# Calculated band gaps of crystals that contain selenium

Using VASP 6.6.1 with PBE, we calculated the band gaps of 6 crystals that contain selenium. The results are tabulated here. Crystal structures were relaxed beforehand with PBEsol. Mean atomic masses follow directly from the chemical formulae and were not computed.

| crystal | structure | band gap (eV) | mean atomic mass (u) |
|---|---|---|---|
| Li3Fe3Se4 | Cm | 0.000 | 50.4 |
| ScRh6Se2C2 | Pm | 0.000 | 76.8 |
| ZrSnSe2S2 | Cmm2 | 0.000 | 72.0 |
| Zr2HfTiSe8 | Amm2 | 0.254 | 86.7 |
| Pb2TeSe | R-3m | 0.478 | 155.2 |
| Cd2SeS | P3m1 | 0.789 | 84.0 |

In general, band gap and mean atomic mass rise together in this set. Compared with Zr2HfTiSe8, Cd2SeS has a larger band gap (0.789 eV versus 0.254 eV) and yet a lower mean atomic mass (84.0 u versus 86.7 u).